### Minimum optical phonon frequency, transverse speed of sound, elastic constant C12 and longitudinal speed of sound calculated for crystals of space group P-4m2 that contain phosphorus

The table below gives the minimum optical phonon frequency, transverse speed of sound, elastic constant C12 and longitudinal speed of sound for 11 crystals of space group P-4m2 that contain phosphorus. All values were obtained from LDA calculations carried out in CP2K 2026.2.

\begin{tabular}{lrrrr}
\hline
crystal & min. optical phonon at Γ (cm⁻¹) & transverse speed of sound (km/s) & C12 (GPa) & longitudinal speed of sound (km/s) \\
\hline
Al3BP2N2 & 165.7 & 5.77 & 42 & 9.77 \\
Al2PN & 115.7 & 4.86 & 69 & 8.75 \\
GaBP2 & 166.7 & 4.77 & 36 & 7.85 \\
ZrTiCo2P2 & 174.0 & 4.03 & 133 & 7.29 \\
GaAlP2 & 117.9 & 3.98 & 34 & 6.93 \\
Al2AsP & 118.8 & 3.83 & 32 & 6.74 \\
AlGa3P4 & 82.3 & 3.79 & 33 & 6.56 \\
InBP2 & 42.0 & 3.33 & 65 & 6.16 \\
AlInP2 & 99.5 & 3.26 & 36 & 5.93 \\
In2SbP & 48.0 & 2.21 & 27 & 4.10 \\
In4Sb3P & 35.2 & 2.07 & 25 & 3.84 \\
\hline
\end{tabular}

In general, the transverse speed of sound increases with the elastic constant C12, so that a higher elastic constant C12 mostly goes along with a higher transverse speed of sound. This trend is not without exceptions. ZrTiCo2P2 has a higher elastic constant C12 than Al3BP2N2 (133 GPa against 42 GPa), yet its transverse speed of sound is lower (4.03 km/s against 5.77 km/s). A further exception concerns InBP2 and GaAlP2: InBP2 has the higher elastic constant C12 (65 GPa against 34 GPa), yet its transverse speed of sound of 3.33 km/s is lower than the 3.98 km/s found for GaAlP2. Among the crystals considered, ZrTiCo2P2 has the highest elastic constant C12 (133 GPa), whereas In4Sb3P has the lowest elastic constant C12 (25 GPa).